### A table of hafnium-doped crystals with their change in volume per atom, density of states near the Fermi level and distance to the site's neighbours

The following table collects the change in volume per atom, density of states near the Fermi level and distance to the site's neighbours for 13 hafnium-doped crystals. Every entry comes from a calculation with HISS in the unnamed code.

```
crystal	crystal structure	defect	change in volume (%)	DOS within 0.4 eV of the Fermi level (states/eV per atom)	mean distance to neighbours (Å)
Ti2AlC	P6_3/mmc	Hf-doped, cell of 32 atoms	1.431	0.26	2.20
Nb2GaC	P6_3/mmc	Hf-doped, cell of 32 atoms	0.693	0.30	2.22
YZrN2	R-3m	Hf-doped, cell of 28 atoms	-0.210	0.17	2.26
Ti5Si3	P6_3/mcm	Hf-doped, cell of 48 atoms	0.972	0.38	2.65
AlNi	CsCl type	Hf-doped, cell of 32 atoms	4.659	0.34	2.70
NbRu3	Cu3Au type	Hf-doped, cell of 32 atoms	0.623	0.81	2.76
TiPt3	P6_3/mmc	Hf-doped, cell of 32 atoms	0.958	0.20	2.79
W2B	I4/mcm	Hf-doped, cell of 24 atoms	1.430	0.36	2.79
TiCr2	cubic Laves	Hf-doped, cell of 24 atoms	1.507	0.37	2.87
Ti3Pd5	P4/mmm	Hf-doped, cell of 32 atoms	1.120	0.41	2.95
Ti3Au	Pm-3n	Hf-doped, cell of 32 atoms	1.129	0.61	2.99
Ti5Sn3	P6_3/mcm	Hf-doped, cell of 32 atoms	0.786	0.45	3.21
Sc9ZrIn2	P4/mmm	Hf-doped, cell of 24 atoms	-0.487	0.90	3.22
```

In this set of crystals, knowing the change in volume per atom tells us little about the density of states near the Fermi level.